# A table of net spin moment per atom and degree of spin polarisation near the Fermi level for crystals of space group P6_3/mmc

For 14 crystals of space group P6_3/mmc we list here the net spin moment per atom and degree of spin polarisation near the Fermi level, which were obtained from calculations with PBE, carried out in GPAW 26.7.0.

```
crystal  net moment per atom (μB)  degree of spin polarisation (%)
LaCrO3                       0.60                              100
CsCoCl3                      0.60                              100
FeNiGe                       0.79                               57
YTiO3                        0.04                               49
LaCrGe3                      0.26                               48
MnAlNi                       1.07                               42
MnInPt                       1.30                               35
GaFe3                        1.66                               29
Ti2Ag                        0.58                               20
GaRu3                        0.19                               15
Co3W                         0.21                               13
Cr2GeC                       0.11                                9
Co3Ir                        1.24                                4
V3Ga                         0.31                                3
```

Among these crystals the net spin moment per atom is largest for GaFe3, at 1.66 μB, and smallest for YTiO3, at 0.04 μB. The degree of spin polarisation near the Fermi level and the net spin moment per atom of these crystals do not appear to be related in any clear way.